Below you'll find volume per atom and density for 7 crystals of space group R-3m that contain palladium. These are calculated values. I used VASP with PBE. The mean atomic mass isn't a calculated result. It follows from the formula.

```
crystal,volume per atom (Å³),density (g/cm³),mean atomic mass (u)
Ga2PdTe3,27.51,6.3,104.78
Pd2Bi2Te,25.65,9.8,151.68
AgPd,16.37,10.9,107.15
Pd,15.32,11.5,106.42
Li3YPdIr3,15.19,10.8,99.10
CrPdN2,10.28,7.5,46.61
PdB3,9.13,6.3,34.71
```

PdB3 has the smallest volume per atom here, 9.13 Å³. At the other end is Ga2PdTe3, with 27.51 Å³. If you sort by volume per atom, the mean atomic mass mostly rises along with it. A larger volume per atom tends to mean a higher mean atomic mass. The trend breaks for Ga2PdTe3 and AgPd. Their volumes per atom are 27.51 Å³ and 16.37 Å³, their mean atomic masses 104.78 u and 107.15 u. So Ga2PdTe3 has the larger volume per atom but a lower mean atomic mass.